Calculated band gaps for crystals that contain caesium

This table holds calculated band gaps for 9 crystals that contain caesium. The method is LAK, and the program is VASP 6.6.1. All structures were first relaxed with LDA. The calculations here then started from them. The mean atomic mass is not a calculated result. It follows from the formula.

```
crystal         structure  mean atomic mass (u)  band gap (eV)
Cs4WSeO6               P3                    74          2.838
Cs3RbWSeO6             P3                    70          2.798
Cs2Rb2WSeO6            P3                    66          2.765
Cs2GeCl6            Fm-3m                    61          2.694
CsNa5S6              Amm2                    37          1.448
CsRb3WSeO6             P3                    62          3.007
Cs2Hg2Sb2Se3S3         Cm                   104          1.338
CsK2             P6_3/mmc                    70          0.000
CsHgSbS3           Cmc2_1                    92          1.711
```

No clear link between the mean atomic mass and the band gap shows up in these rows. The band gap ranges from 0.000 eV for CsK2 up to 3.007 eV for CsRb3WSeO6. The 4 crystals that contain oxygen have a mean band gap of 2.852 eV. The others average 1.438 eV.